Calculations with PET-MAD-S 1.6 in UPET gave the volume per atom, Young's modulus and lattice parameter c of 6 crystals of space group I4_1/amd that contain oxygen, which the table reports.

| crystal | volume per atom (Å³) | Young's modulus (GPa) | c (Å) |
|---|---|---|---|
| SiO2 | 8.51 | 403 | 8.363 |
| TiO2 | 11.34 | 143 | 9.496 |
| HfO2 | 14.05 | 109 | 10.554 |
| CaWO4 | 15.08 | 81 | 6.651 |
| SrWO4 | 16.93 | 64 | 6.880 |
| WPbO4 | 17.31 | 48 | 6.938 |

SiO2 shows the highest Young's modulus in the table, 403 GPa. The lowest Young's modulus, 48 GPa, belongs to WPbO4. Ranking the crystals by volume per atom gives the sequence by Young's modulus turned around, with no exception. Splitting the table gives 3 crystals that contain tungsten, with a mean Young's modulus of 64 GPa. The other crystals average 218 GPa.